Calculated maximum shift of a host atom and gap between filled and empty levels for point defects in crystals that contain carbon

Calculated maximum shift of a host atom and gap between filled and empty levels for 7 point defects in crystals that contain carbon. Method r2SCAN, program unnamed.

| crystal | crystal structure | defect | max. shift of a host atom (Å) | gap between filled and empty levels (eV) |
|---|---|---|---|---|
| B4C | R-3m | C vacancy (2-fold site), cell of 59 atoms | 0.276 | 0.4 |
| Si4SnC5 | I-4m2 | Si-on-C antisite (site 3 of 3), cell of 50 atoms | 0.271 | 0.8 |
| ScAl3C3 | P6_3/mmc | Sc vacancy, cell of 55 atoms | 0.305 | 0.0 |
| Si5GeC4 | I-4 | Ge-on-Si antisite (4-fold site), cell of 40 atoms | 0.077 | 1.2 |
| SiC | P6_3mc | C vacancy (site 2 of 2), cell of 71 atoms | 0.033 | 0.0 |
| CsAgC2 | P4_2/mmc | O interstitial, cell of 33 atoms | 1.024 | 2.4 |
| HfSiC2 | P6_3mc | H interstitial, +0.8% biaxial strain in the (0001) plane, cell of 33 atoms | 0.845 | 0.0 |

The table gives no clear link between gap between filled and empty levels and maximum shift of a host atom.